**Calculated volume per atom and density of crystals of two elements**

The table lists the volume per atom and density of 11 crystals of two elements, calculated with revPBE+D3(BJ) in GPAW 26.7.0. Unlike the other columns, the mean atomic mass is not a result of the calculations but of the formula.

| crystal | structure | volume per atom (Å³) | density (g/cm³) | mean atomic mass (u) |
|---|---|---|---|---|
| LiCl | rock salt | 15.78 | 2.2 | 21.20 |
| ZrC | rock salt | 12.59 | 6.8 | 51.62 |
| TaS2 | P6_3/mmc | 17.59 | 7.7 | 81.69 |
| SnTe | rock salt | 30.56 | 6.7 | 123.16 |
| ScS | rock salt | 16.76 | 3.8 | 38.51 |
| NbB2 | P6/mmm | 8.87 | 7.1 | 38.18 |
| SnSe2 | CdI2 type | 24.97 | 6.1 | 92.22 |
| BN | zinc blende | 5.82 | 3.5 | 12.41 |
| TaN | rock salt | 10.46 | 15.5 | 97.48 |
| AlN | rock salt | 8.15 | 4.2 | 20.49 |
| ZrN | rock salt | 11.63 | 7.5 | 52.62 |

Mean atomic mass and volume per atom mostly rise together: a higher mean atomic mass usually means a larger volume per atom. Counterexample: TaN and ScS. Mean atomic mass: 97.48 u and 38.51 u. Volume per atom: 10.46 Å³ and 16.76 Å³. So TaN has the higher mean atomic mass and yet the smaller volume per atom. Volume per atom: maximum 30.56 Å³ (SnTe), minimum 5.82 Å³ (BN).